# Crystals with the rock-salt structure: calculated minimum direct gap, lattice parameter a and density

What follows is a table of 17 crystals with the rock-salt structure with their minimum direct gap, lattice parameter a and density, each value calculated with PBE+D3 in SIESTA.

```json
[
  {"crystal": "MgSe", "minimum direct gap (eV)": 2.59, "a (Å)": 5.494, "density (g/cm³)": 4.136},
  {"crystal": "SrTe", "minimum direct gap (eV)": 2.81, "a (Å)": 6.663, "density (g/cm³)": 4.833},
  {"crystal": "MgTe", "minimum direct gap (eV)": 2.22, "a (Å)": 5.950, "density (g/cm³)": 4.790},
  {"crystal": "CaSe", "minimum direct gap (eV)": 3.14, "a (Å)": 5.917, "density (g/cm³)": 3.817},
  {"crystal": "LiCl", "minimum direct gap (eV)": 6.52, "a (Å)": 5.108, "density (g/cm³)": 2.113},
  {"crystal": "RbF", "minimum direct gap (eV)": 5.64, "a (Å)": 5.693, "density (g/cm³)": 3.758},
  {"crystal": "KBr", "minimum direct gap (eV)": 4.48, "a (Å)": 6.683, "density (g/cm³)": 2.692},
  {"crystal": "SrSe", "minimum direct gap (eV)": 3.01, "a (Å)": 6.257, "density (g/cm³)": 4.518},
  {"crystal": "AgI", "minimum direct gap (eV)": 2.58, "a (Å)": 6.099, "density (g/cm³)": 6.872},
  {"crystal": "RbBr", "minimum direct gap (eV)": 4.29, "a (Å)": 7.015, "density (g/cm³)": 3.183},
  {"crystal": "CaO", "minimum direct gap (eV)": 4.00, "a (Å)": 4.805, "density (g/cm³)": 3.358},
  {"crystal": "MgO", "minimum direct gap (eV)": 4.52, "a (Å)": 4.234, "density (g/cm³)": 3.512},
  {"crystal": "CsF", "minimum direct gap (eV)": 5.72, "a (Å)": 6.032, "density (g/cm³)": 4.597},
  {"crystal": "BaS", "minimum direct gap (eV)": 2.46, "a (Å)": 6.404, "density (g/cm³)": 4.283},
  {"crystal": "NaBr", "minimum direct gap (eV)": 4.30, "a (Å)": 5.970, "density (g/cm³)": 3.212},
  {"crystal": "NaI", "minimum direct gap (eV)": 3.94, "a (Å)": 6.407, "density (g/cm³)": 3.788},
  {"crystal": "RbI", "minimum direct gap (eV)": 3.86, "a (Å)": 7.406, "density (g/cm³)": 3.473}
]
```

The lattice parameter a ranges from 4.234 Å for MgO up to 7.406 Å for RbI. Between the lattice parameter a and the minimum direct gap I can see no clear relation in this table.